This section reports the mean nearest-neighbour distance and density of 12 crystals of space group P3m1 that contain carbon. The values were calculated with GPAW, using LDA. No calculation is involved in the mean atomic mass, which is determined by the formula.

| crystal | mean nearest-neighbour distance (Å) | density (g/cm³) | mean atomic mass (u) |
|---|---|---|---|
| Si5C | 2.1130 | 2.59 | 25.4 |
| NbSi7C8 | 1.8910 | 3.77 | 24.1 |
| Si3GeC2 | 2.0328 | 3.93 | 30.2 |
| Ge11C | 2.3194 | 5.46 | 67.6 |
| MoSiC2 | 1.9136 | 5.46 | 37.0 |
| Ge5C | 2.2093 | 5.55 | 62.5 |
| Sn5C | 2.4896 | 6.17 | 100.9 |
| Nb2Cr2SiC3 | 2.1294 | 6.91 | 44.2 |
| Mo3Ge2Sn2C3 | 2.2005 | 7.06 | 70.7 |
| GePbCS | 2.1312 | 7.45 | 81.0 |
| TaNbCrC3 | 2.1235 | 10.11 | 60.3 |
| HfMoC | 2.1514 | 11.73 | 95.5 |

Of the crystals listed, Sn5C has the largest mean nearest-neighbour distance, 2.4896 Å, and NbSi7C8 has the smallest mean nearest-neighbour distance, 1.8910 Å. The mean nearest-neighbour distances roughly follow the mean atomic masses, with the larger mean nearest-neighbour distances found mostly among the crystals of higher mean atomic mass. Compare GePbCS and Ge5C: the mean atomic mass is higher for GePbCS (81.0 u against 62.5 u), whereas the mean nearest-neighbour distance of GePbCS is smaller (2.1312 Å against 2.2093 Å). This does not follow the tendency. Descending the group for the exchanged element (Si5C 2.1130 Å, Ge5C 2.2093 Å, Sn5C 2.4896 Å), each step raises the mean nearest-neighbour distance. A slight underestimate of the volume is usual for LDA, and the densities are correspondingly slightly too high.